Crystals that contain oxygen and their calculated maximum atomic spin moments

Calculations with PW91 in SIESTA give the maximum atomic spin moments for the 7 crystals that contain oxygen in the table below. Before these calculations, the structures were relaxed with a different method, LDA. We include the mean atomic mass for reference. It comes from the chemical formula, not from the calculations.

```
crystal           structure  mean atomic mass (u)  max. spin moment of an atom (μB)
BaSrRu2O6              Imm2                 52.31                             1.141
BaRu2PbO6              Imm2                 64.27                             1.150
BaCaRu2O6              Imm2                 47.55                             1.170
CaMnO3     cubic perovskite                 28.60                             2.560
CaMnO3             P6_3/mmc                 28.60                             2.611
CaMnO3                 Pnma                 28.60                             2.646
Li2FeNiO4             I-4m2                 24.05                             2.886
```

In most of the table, the mean atomic mass falls as the maximum atomic spin moment rises, so that a larger maximum atomic spin moment tends to come with a lower mean atomic mass. BaRu2PbO6 and BaSrRu2O6 go against this. Although BaRu2PbO6 has the larger maximum atomic spin moment of the two (1.150 μB and 1.141 μB), its mean atomic mass of 64.27 u is higher than the 52.31 u of BaSrRu2O6. A similar maximum atomic spin moment does not guarantee a similar mean atomic mass. BaRu2PbO6 has 1.150 μB and BaCaRu2O6 has 1.170 μB, but their mean atomic masses are 64.27 u and 47.55 u.